Each of the 15 crystals of space group Cmcm in the table has its static permittivity, band gap and refractive index from a calculation with PBEsol, run in VASP. Band gaps calculated with PBEsol are usually smaller than measured ones.

```
crystal   static relative permittivity  band gap (eV)  long-wavelength refractive index
Al2O3                               94          4.467                              1.89
MgGeO3                              20          2.765                              1.99
BaSr2O3                             18          2.676                              2.07
ScVO4                               14          2.978                              2.12
Mg3SeS2                             14          3.010                              2.43
BaBiClO2                            13          3.223                              2.08
MgHf2O5                             12          4.841                              1.94
BaSbClO2                            11          2.893                              2.05
VGaO4                               11          3.075                              2.11
RbAuSe                               9          1.667                              2.21
CsKCl2                               9          4.566                              1.59
LiTaO3                               8          3.645                              1.81
Li4GeO4                              7          4.218                              1.73
Li4SiO4                              7          5.333                              1.67
KAgO2                                7          1.049                              2.01
```

In general, the refractive index is lower where the band gap is larger, though not in every case. Mg3SeS2 and KAgO2 go against the tendency. With 3.010 eV against 1.049 eV, the band gap of Mg3SeS2 is larger, while its refractive index, 2.43, is higher than that of KAgO2, 2.01.